### Worked example with films that contain zinc: surface energy and mean nearest-neighbour distance

In this example, UPET and PET-OMat-S were used to calculate the surface energy and mean nearest-neighbour distance for 9 films that contain zinc, and the results are collected in the table below.

```
crystal,crystal structure,film,surface energy (J/m²),mean nearest-neighbour distance (Å)
MgZn2CdO4(010),Amm2,4.0 Å,2.3,1.97
ZnSnN2(11-20),P-6m2,3.6 Å,0.9,2.04
ZnSiP2(11-20),R3m,5.7 Å,0.6,2.24
ZnSe(10-10),P6_3mc,3.4 Å,0.2,2.40
ZnFeTe2(11-20),P-3m1,6.3 Å,0.4,2.54
SrZnPdSi2(100),I-4m2,6.4 Å,0.9,2.60
MgZnTe2(11-20),R3m,4.4 Å,0.2,2.64
ZnHg2Te3(010),Imm2,13.8 Å,0.1,2.74
Na6ZnSn2(010),C2/m,5.4 Å,0.3,2.89
```

The highest surface energy belongs to MgZn2CdO4(010), at 2.3 J/m². At the other end sits ZnHg2Te3(010), whose surface energy of 0.1 J/m² is the lowest in the table. As a general pattern, the surface energy tends to be lower where the mean nearest-neighbour distance is larger. Some crystals may not follow it. Not every pair follows it. Compare SrZnPdSi2(100) and ZnSe(10-10): the mean nearest-neighbour distance of SrZnPdSi2(100) is 2.60 Å, that of ZnSe(10-10) is 2.40 Å, but for the surface energy we find 0.9 J/m² for SrZnPdSi2(100) and 0.2 J/m² for ZnSe(10-10), so the surface energy of SrZnPdSi2(100) is higher.